**Density of states near the Fermi level and degree of spin polarisation near the Fermi level for crystals of three elements: calculated values**

For 16 crystals of three elements, we calculated density of states near the Fermi level and degree of spin polarisation near the Fermi level with r2SCAN as implemented in VASP 6.6.1, and the results are collected below. The formula alone gives the mean atomic mass, so that column does not depend on the calculations.

```
crystal          structure  DOS within 0.2 eV of the Fermi level (states/eV per atom)  degree of spin polarisation (%)  mean atomic mass (u)
Co4NiGe              P-6m2                                                        1.0                               63                    61
Mg2FeF6              Fm-3m                                                        0.9                               94                    24
LaCoO3    cubic perovskite                                                        0.8                               81                    49
LaNi4Cu              P-6m2                                                        0.8                               55                    73
MgCrO3    cubic perovskite                                                        0.7                              100                    25
Mg2FeCl6             Fm-3m                                                        0.6                               84                    35
MnCoSn4               I422                                                        0.5                               19                    98
ZrCuF6               Fm-3m                                                        0.5                              100                    34
VNiO3                  R-3                                                        0.5                              100                    32
Mg2FeBr6             Fm-3m                                                        0.5                               80                    65
MnCu2Sn               Cmcm                                                        0.4                               33                    75
SrNiO2                Cmcm                                                        0.4                               98                    45
CrAg2O2              P-3m1                                                        0.3                               84                    60
Al5CoCu3              P2/m                                                        0.3                               16                    43
MnCrS2              P4/mmm                                                        0.3                               67                    43
Hf3Cr3C4              P3m1                                                        0.2                               11                    74
```

For most of these crystals, a higher mean atomic mass goes along with a lower degree of spin polarisation near the Fermi level. Look at Mg2FeBr6 and Al5CoCu3 to see that the rule is not strict: Mg2FeBr6 has a higher mean atomic mass (65 u against 43 u), but a higher degree of spin polarisation near the Fermi level (80 % against 16 %). If we split the table, the 5 crystals that contain oxygen average 93 % in degree of spin polarisation near the Fermi level, the remaining ones 57 %.